The table lists the net spin moment per atom and band gap on the k-point mesh of 11 crystals of three elements, calculated with PBE+U in VASP. Gaps under 0.1 eV are given as zero.

| crystal | structure | net moment per atom (μB) | gap on the k-point mesh (eV) |
|---|---|---|---|
| NaCrF4 | P2_1/c | 0.0 | 3.7 |
| Ba3Fe2O6 | I4/mmm | 0.0 | 1.6 |
| FeCuF3 | P2_1/c | 0.0 | 0.9 |
| VAg4F7 | Cm | 0.2 | 0.7 |
| Gd2In3Ru2 | Pnma | 2.0 | 0.0 |
| Gd2Ru3Ge5 | Ibam | 0.0 | 0.0 |
| Eu5CuSb3 | P6_3/mcm | 3.9 | 0.0 |
| GdFe9Ge2 | I4_1/amd | 1.0 | 0.0 |
| Eu2NiSi12 | P4/nbm | 0.9 | 0.0 |
| EuZn3Cu2 | Pnma | 1.2 | 0.0 |
| Gd2VC4 | Ibam | 1.8 | 0.0 |

A mean net spin moment per atom of 2.0 μB is found for the 3 crystals that contain europium, against 0.6 μB for the remaining ones. As a tendency, a larger net spin moment per atom goes with a smaller band gap on the k-point mesh. A few crystals may depart from it. The trend does not hold for VAg4F7 and Gd2Ru3Ge5. Although VAg4F7 has the larger net spin moment per atom, 0.2 μB compared with 0.0 μB, its band gap on the k-point mesh of 0.7 eV is larger than that of Gd2Ru3Ge5, 0.0 eV.